For this table we took 13 crystals that contain indium and ran GFN1-xTB calculations in tblite to get their transverse speed of sound, Poisson's ratio, minimum optical phonon frequency and maximum zone-centre phonon frequency without LO shift.

```
crystal           transverse speed of sound (km/s)  Poisson's ratio  min. optical phonon at Γ (cm⁻¹)  max. phonon at Γ, no LO shift (cm⁻¹)
Al5InP6 (Pmm2)                                 3.4            0.301                               58                                 400.5
Al2In3P5 (Imm2)                                2.8            0.313                               50                                 399.8
GaIn2P3 (P3m1)                                 2.6            0.315                               43                                 356.4
Al3In2AsP4 (R3m)                               2.7            0.323                               27                                 424.2
Al5InAs5P (Cm)                                 2.4            0.328                               19                                 411.3
Ga2InAs3 (I-4m2)                               2.1            0.331                               35                                 236.3
ScGa4InN6 (Cm)                                 2.5            0.337                               68                                 562.7
In6AsP5 (C222)                                 2.2            0.338                               44                                 343.2
In2AsP (I-42d)                                 2.0            0.352                               32                                 335.9
AlGaInAs3 (Cm)                                 1.9            0.354                               20                                 358.1
In6SbAsP4 (Cm)                                 1.9            0.361                               24                                 339.1
In7As5P2 (R3m)                                 1.7            0.369                               12                                 340.4
In3As2P (Pmm2)                                 1.8            0.370                               13                                 335.9
```

In3As2P stood out with the highest Poisson's ratio of the set, 0.370, and Al5InP6 with the lowest Poisson's ratio, 0.301. Crystals whose transverse speed of sound was higher usually had a Poisson's ratio that was lower, with some exceptions. An exception we marked was Al3In2AsP4. Its transverse speed of sound of 2.7 km/s was higher than the 2.6 km/s of GaIn2P3, but its Poisson's ratio of 0.323 came out higher than the 0.315 of GaIn2P3. We grouped together the 9 crystals that contain arsenic. Their Poisson's ratio averaged 0.347, while the other crystals averaged 0.317.

The calculations said nothing about whether all of these crystals can be made. A few of them exist only on paper.